The following table gathers calculated density, elastic constant C11, elastic constant C12 and net spin moment per atom for 11 crystals that contain manganese. The calculations were performed in the unnamed plane-wave code at the r2SCAN level.

| crystal | structure | density (g/cm³) | C11 (GPa) | C12 (GPa) | net moment per atom (μB) |
|---|---|---|---|---|---|
| MnCoF6 | R-3 | 4.00 | 68.9 | -11 | 0.8 |
| MnNiF6 | R-3 | 4.14 | 81.0 | -10 | 0.6 |
| SrMnF6 | Fm-3m | 2.86 | 141.3 | 11 | 0.4 |
| BaMnF6 | Fm-3m | 3.01 | 113.8 | 11 | 0.4 |
| CaMnF6 | Fm-3m | 2.62 | 167.3 | 13 | 0.4 |
| MgMnF6 | Fm-3m | 2.98 | 209.8 | 26 | 0.4 |
| Mn4GeTe5 | R-3m | 6.05 | 95.9 | 33 | 2.0 |
| BaSrMn2F12 | R-3m | 4.48 | 97.6 | 47 | 0.4 |
| MnNi2Sn | Heusler | 8.86 | 173.1 | 142 | 1.1 |
| MnPd | CsCl type | 8.91 | 110.0 | 155 | 2.3 |
| MnFePt6 | Fm-3m | 17.94 | 315.0 | 195 | 1.2 |

A higher elastic constant C12 tends to accompany a higher density in this table. Compare CaMnF6 with MnCoF6. With 13 GPa against -11 GPa, CaMnF6 has a higher elastic constant C12, yet its density of 2.62 g/cm³ is lower than the 4.00 g/cm³ of MnCoF6.